Defect formation energy, gap between filled and empty levels, outward shift of the neighbours and maximum shift of a host atom in point defects in crystals that contain oxygen, calculated values

We tabulate the defect formation energy, gap between filled and empty levels, outward shift of the neighbours and maximum shift of a host atom for 10 point defects in crystals that contain oxygen. Every entry was calculated. The method is r2SCAN+rVV10, and the program is the unnamed code.

```
crystal,crystal structure,defect,defect formation energy (eV),gap between filled and empty levels (eV),mean outward shift of neighbours (Å),max. shift of a host atom (Å)
YTaO4,P2/c,"Y vacancy, cell of 23 atoms",15.883,0.67,0.14,0.28
Mg2ZnCdO4,P4/mmm,"Cd-on-Zn antisite, cell of 32 atoms",0.583,1.00,0.11,0.12
GaInCu2O4,Pmma,"In vacancy, cell of 31 atoms",6.262,0.00,0.09,0.15
ZrHf3O8,P-4m2,"Zr-on-Hf antisite (site 2 of 2), cell of 48 atoms",0.107,4.91,0.01,0.01
Ti2SnPb3O9,Cm,"Pb vacancy (3-fold site), cell of 44 atoms",4.803,0.76,0.13,0.47
SiGeO4,Cmmm,"Ge-on-Si antisite, cell of 24 atoms",3.244,4.01,0.06,0.08
MgZn3Cd2O6,Cm,"Cd vacancy (site 2 of 2), cell of 35 atoms",5.293,0.00,0.03,0.23
LaY3O6,P3m1,"La-on-Y antisite (site 3 of 3), cell of 30 atoms",0.474,4.52,0.07,0.11
Ca3SnO,Pm-3m,"Sn vacancy, cell of 34 atoms",4.737,0.00,0.05,0.07
CaCl2O4,–,"Ca vacancy, sheet, cell of 27 atoms",9.098,0.00,0.40,0.44
```

The gap between filled and empty levels mostly falls as the defect formation energy grows. A few crystals may break this pattern. The Y vacancy in YTaO4 and the Cd vacancy in MgZn3Cd2O6 go against this tendency. The Y vacancy in YTaO4 has the higher defect formation energy, 15.883 eV against 5.293 eV. Yet its gap between filled and empty levels is larger, 0.67 eV against 0.00 eV. The defects are neutral. Their energies are for atoms exchanged with the pure elements.